# Crystals of space group F-43m: calculated mean nearest-neighbour distance and maximum atomic spin moment

For 10 crystals of space group F-43m, the mean nearest-neighbour distance and maximum atomic spin moment were computed with PBE. The program used was the unnamed code. The table summarises the results. Only the mean atomic mass is not a calculated quantity here, as it follows from the formula.

\begin{tabular}{lrrr}
\hline
crystal & mean nearest-neighbour distance (Å) & mean atomic mass (u) & max. spin moment of an atom (μB) \\
\hline
SrCaNbFeO6 & 2.1494 & 37 & 3.7 \\
LiMn4CuS8 & 2.3033 & 39 & 2.4 \\
Cr4AlCuS8 & 2.3212 & 40 & 2.7 \\
BaSrTiRuO6 & 2.1507 & 47 & 1.1 \\
FeCoNi2 & 2.4431 & 58 & 2.7 \\
BaSrHfRuO6 & 2.1877 & 60 & 1.1 \\
NbCo4Mo & 2.4939 & 71 & 0.7 \\
FeCoPd2 & 2.6190 & 82 & 3.1 \\
FeCuIr4Se8 & 2.4655 & 109 & 3.0 \\
FeCoPt2 & 2.6396 & 126 & 3.0 \\
\hline
\end{tabular}

In this table, maximum atomic spin moment and mean nearest-neighbour distance show no clear relation to each other. The maximum atomic spin moment ranges from 0.7 μB for NbCo4Mo to 3.7 μB for SrCaNbFeO6.